Results for gold vacancies: outward shift of the neighbours and defect formation energy

Below are 10 gold vacancies, each with its outward shift of the neighbours and defect formation energy as calculated with MACE-MPA-0 in MACE 0.3.16.

```
crystal	crystal structure	defect	mean outward shift of neighbours (Å)	defect formation energy (eV)
BeAuSb	Cmc2_1	Au vacancy, cell of 23 atoms	-0.16	0.4
CuAu5Sn6	P-3m1	Au vacancy (site 3 of 3), cell of 35 atoms	-0.11	0.5
Au	bcc	Au vacancy, cell of 31 atoms	-0.10	0.5
AuSn	NiAs type	Au vacancy, cell of 31 atoms	-0.12	0.5
HfAu2	I4/mmm	Au vacancy, cell of 26 atoms	-0.06	0.8
AuPd	R-3m	Au vacancy, +0.75% biaxial strain in the (0001) plane, cell of 31 atoms	-0.05	0.8
CsAuBr3	I4/mmm	Au vacancy (2-fold site), cell of 29 atoms	-0.06	0.9
ScAu3	P6_3/mmc	Au vacancy, cell of 23 atoms	-0.04	1.0
Na2AuAs	Cmcm	Au vacancy, cell of 31 atoms	-0.07	1.1
AuPt	P4/mmm	Au vacancy, cell of 31 atoms	-0.06	1.2
```

Of all entries, the Au vacancy in AuPt reaches the highest defect formation energy (1.2 eV), while the Au vacancy in BeAuSb shows the lowest (0.4 eV). Ranking the crystals by outward shift of the neighbours and by defect formation energy gives broadly similar orders, with a larger outward shift of the neighbours usually meaning a higher defect formation energy.

The Au vacancy in AuPd departs from this tendency: its outward shift of the neighbours is larger than that of the Au vacancy in Na2AuAs (-0.05 Å against -0.07 Å), yet its defect formation energy is lower (0.8 eV against 1.1 eV). Another exception involves the Au vacancy in ScAu3 and the Au vacancy in AuPt. The outward shift of the neighbours of the Au vacancy in ScAu3 is larger than that of the Au vacancy in AuPt, at -0.04 Å versus -0.06 Å, but its defect formation energy of 1.0 eV is lower than the 1.2 eV of the Au vacancy in AuPt. Defect energies here are for neutral defects, with the pure elements as the reference for added or removed atoms.